Ionisation energy, band gap and electron affinity across films with (100) faces

For 10 films with (100) faces I calculated the ionisation energy, band gap and electron affinity with HSE06, using VASP, and collected the results in the table below. Before these calculations, the structures had been relaxed with a different method, r2SCAN.

```json
[
  {"crystal": "BaCdPF(100)", "crystal structure": "P4/nmm", "film": "10.9 Å", "ionisation energy (eV)": 4.057, "band gap (eV)": 1.7, "electron affinity (eV)": 2.40},
  {"crystal": "ThSO(100)", "crystal structure": "P4/nmm", "film": "9.8 Å", "ionisation energy (eV)": 5.444, "band gap (eV)": 2.9, "electron affinity (eV)": 2.52},
  {"crystal": "CaPdBN(100)", "crystal structure": "P4/nmm", "film": "9.3 Å", "ionisation energy (eV)": 3.110, "band gap (eV)": 0.3, "electron affinity (eV)": 2.83},
  {"crystal": "ThSeO(100)", "crystal structure": "P4/nmm", "film": "4.0 Å", "ionisation energy (eV)": 6.633, "band gap (eV)": 3.8, "electron affinity (eV)": 2.84},
  {"crystal": "In3As2P(100)", "crystal structure": "Imm2", "film": "4.3 Å", "ionisation energy (eV)": 5.603, "band gap (eV)": 2.3, "electron affinity (eV)": 3.28},
  {"crystal": "Cd2TeSe(100)", "crystal structure": "P4/nmm", "film": "8.3 Å", "ionisation energy (eV)": 5.338, "band gap (eV)": 1.7, "electron affinity (eV)": 3.62},
  {"crystal": "TiGeO4(100)", "crystal structure": "I-4m2", "film": "5.6 Å", "ionisation energy (eV)": 7.854, "band gap (eV)": 3.9, "electron affinity (eV)": 4.00},
  {"crystal": "Hg5TeSe4(100)", "crystal structure": "I-4m2", "film": "6.6 Å", "ionisation energy (eV)": 5.605, "band gap (eV)": 1.3, "electron affinity (eV)": 4.35},
  {"crystal": "In2AgAsSe2(100)", "crystal structure": "I-4m2", "film": "10.7 Å", "ionisation energy (eV)": 4.808, "band gap (eV)": 0.2, "electron affinity (eV)": 4.61},
  {"crystal": "Al2InSbAs2(100)", "crystal structure": "Imm2", "film": "6.3 Å", "ionisation energy (eV)": 5.355, "band gap (eV)": 0.7, "electron affinity (eV)": 4.63}
]
```

In this set, TiGeO4(100) has the highest ionisation energy, 7.854 eV, and CaPdBN(100) the lowest, 3.110 eV. Band gap and ionisation energy broadly move in the same direction in this set: a larger band gap tends to come with a higher ionisation energy. BaCdPF(100) and Al2InSbAs2(100) go against the trend. The band gap is larger for BaCdPF(100) (1.7 eV versus 0.7 eV), but the ionisation energy of BaCdPF(100) (4.057 eV) is lower than that of Al2InSbAs2(100) (5.355 eV). ThSO(100) and Hg5TeSe4(100) are also an exception. The band gap of ThSO(100) (2.9 eV) is larger than that of Hg5TeSe4(100) (1.3 eV), and still the ionisation energy of ThSO(100) (5.444 eV) is lower than the 5.605 eV of Hg5TeSe4(100).